All the values in the table below come from calculations, not measurements: LDA in CP2K was used to work out the minimum direct gap and effective electron mass of 9 crystals of space group Cm that contain oxygen. These calculations start from crystal structures that had been relaxed with another method, namely PBEsol.

```
crystal	minimum direct gap (eV)	electron mass (mₑ)
MgZn3Cd2O6	0.37	0.10
Mg2GeS2O2	0.85	0.26
GaInO3	1.15	0.17
Zn3SnO4	1.42	0.61
Zn2Al3InO8	1.42	0.29
Mg3In2GeO8	1.85	0.26
ScZn2Al3O8	2.49	0.33
ScGa3O6	2.61	0.30
AlGaO3	3.21	0.32
```

The largest minimum direct gap in this table is that of AlGaO3, 3.21 eV, while the smallest is that of MgZn3Cd2O6, 0.37 eV. There is a tendency here: the larger the minimum direct gap, the larger the effective electron mass. It does not hold for every pair. Compared with Zn3SnO4, ScGa3O6 has the larger minimum direct gap (2.61 eV against 1.42 eV), yet its effective electron mass of 0.30 mₑ is smaller than the 0.61 mₑ of Zn3SnO4. The 3 crystals that contain magnesium have a mean minimum direct gap of 1.02 eV, while the rest have a mean of 2.05 eV.